The longitudinal speed of sound, elastic constant C33, elastic constant C44 and volume per atom of 10 crystals of space group I4/mmm were calculated with UPET 0.3.1 at the PET-OMat-S level and are collected in the table.

\begin{tabular}{lrrrr}
\hline
crystal & longitudinal speed of sound (km/s) & C33 (GPa) & C44 (GPa) & volume per atom (Å³) \\
\hline
K5Sr2Bi3 & 2.626 & 21.7 & 8.73 & 45.385 \\
InCuAu2 & 2.984 & 114.9 & 22.40 & 17.410 \\
GdHf2Ge2 & 3.679 & 181.7 & 49.81 & 21.794 \\
CsV2P2 & 3.950 & 64.6 & 19.85 & 23.747 \\
BaZn2B2 & 4.458 & 73.8 & 42.70 & 17.397 \\
NiAgRu2 & 5.104 & 248.9 & 85.21 & 13.925 \\
AgRu3 & 5.645 & 340.9 & 128.55 & 14.569 \\
Al2Ni5Pd & 5.923 & 237.3 & 112.18 & 11.909 \\
AlMo2 & 5.995 & 222.2 & 76.22 & 15.593 \\
TiH2 & 6.087 & 133.3 & 1.05 & 7.187 \\
\hline
\end{tabular}

The volume per atom generally runs against the longitudinal speed of sound: where one is higher, the other is usually smaller. The tendency does not hold for CsV2P2 against InCuAu2: the longitudinal speed of sound is higher for CsV2P2 (3.950 km/s against 2.984 km/s), whereas its volume per atom is larger (23.747 Å³ against 17.410 Å³).